### Results for crystals that contain cadmium: formation energy and mean nearest-neighbour distance

Calculations with r2SCAN-L in VASP 6.6.1 gave the formation energy and mean nearest-neighbour distance shown below for 11 crystals that contain cadmium. Unlike the other columns, the mean atomic mass is fixed by the formula alone.

<table>
<tr><th>crystal</th><th>formation energy (eV/atom)</th><th>mean nearest-neighbour distance (Å)</th><th>mean atomic mass (u)</th></tr>
<tr><td>Cd8CuPt3 (Pm-3m)</td><td>-0.1847</td><td>2.75</td><td>129.01</td></tr>
<tr><td>CdCuAgGeTe4 (I-4)</td><td>-0.2033</td><td>2.65</td><td>108.36</td></tr>
<tr><td>Cd8Cu3Pt (Pm-3m)</td><td>0.0054</td><td>2.73</td><td>107.08</td></tr>
<tr><td>CdCu2GeTe4 (I-42m)</td><td>-0.2142</td><td>2.62</td><td>102.82</td></tr>
<tr><td>Ga2CdPbAs4 (I-42m)</td><td>-0.2014</td><td>2.54</td><td>94.84</td></tr>
<tr><td>Ga2CdSnAs4 (I-42m)</td><td>-0.2749</td><td>2.53</td><td>83.78</td></tr>
<tr><td>Ga2CdSiAs4 (I-42m)</td><td>-0.2795</td><td>2.43</td><td>72.45</td></tr>
<tr><td>CdGeP2 (I-42d)</td><td>-0.1487</td><td>2.40</td><td>61.75</td></tr>
<tr><td>AlCd2AgS4 (I-42m)</td><td>-0.8453</td><td>2.37</td><td>60.99</td></tr>
<tr><td>ZnCdO2 (P-4m2)</td><td>-1.3488</td><td>2.05</td><td>52.45</td></tr>
<tr><td>Sc2CdO4 (R3m)</td><td>-2.9154</td><td>2.09</td><td>38.05</td></tr>
</table>

The formation energy ranges from -2.9154 eV/atom for Sc2CdO4 to 0.0054 eV/atom for Cd8Cu3Pt. Sorting by mean nearest-neighbour distance shows a tendency: a larger mean nearest-neighbour distance is usually paired with a higher formation energy. One exception is CdCu2GeTe4 against CdGeP2: CdCu2GeTe4 has the larger mean nearest-neighbour distance (2.62 Å against 2.40 Å), yet its formation energy is lower (-0.2142 eV/atom against -0.1487 eV/atom).